For this table I ran UPET with PET-OMAD-S+D3(BJ) on 8 crystals of space group R3m that contain sulfur and took their mean nearest-neighbour distance, formation energy and density from the output. Keep in mind that the mean atomic mass is not a computed result. It is fixed by the composition.

| crystal | mean nearest-neighbour distance (Å) | mean atomic mass (u) | formation energy (eV/atom) | density (g/cm³) |
|---|---|---|---|---|
| WSeS | 2.43 | 98.3 | -0.797 | 9.30 |
| Hg5Te2Se2S | 2.64 | 144.8 | -0.094 | 8.21 |
| Cd5Te2Se2S | 2.61 | 100.7 | -0.407 | 5.82 |
| Zn5Te2Se2S | 2.42 | 77.2 | -0.498 | 5.55 |
| Cd2SeS | 2.52 | 84.0 | -0.565 | 5.45 |
| ZnCdSeS | 2.38 | 72.2 | -0.640 | 5.26 |
| Mg3CdSe3S | 2.49 | 56.8 | -1.067 | 3.79 |
| NaHS | 1.75 | 18.7 | -0.796 | 2.01 |

Hg5Te2Se2S comes out on top in mean nearest-neighbour distance at 2.64 Å, while NaHS sits at the bottom with 1.75 Å. There is a loose tendency for crystals with a higher mean atomic mass to have a larger mean nearest-neighbour distance too. Compare Zn5Te2Se2S with Mg3CdSe3S. The mean atomic mass of Zn5Te2Se2S is 77.2 u, that of Mg3CdSe3S 56.8 u, but the mean nearest-neighbour distance of Zn5Te2Se2S, 2.42 Å, is smaller than that of Mg3CdSe3S, 2.49 Å. The mean nearest-neighbour distance goes up with each heavier member of the group: Zn5Te2Se2S 2.42 Å, Cd5Te2Se2S 2.61 Å, Hg5Te2Se2S 2.64 Å.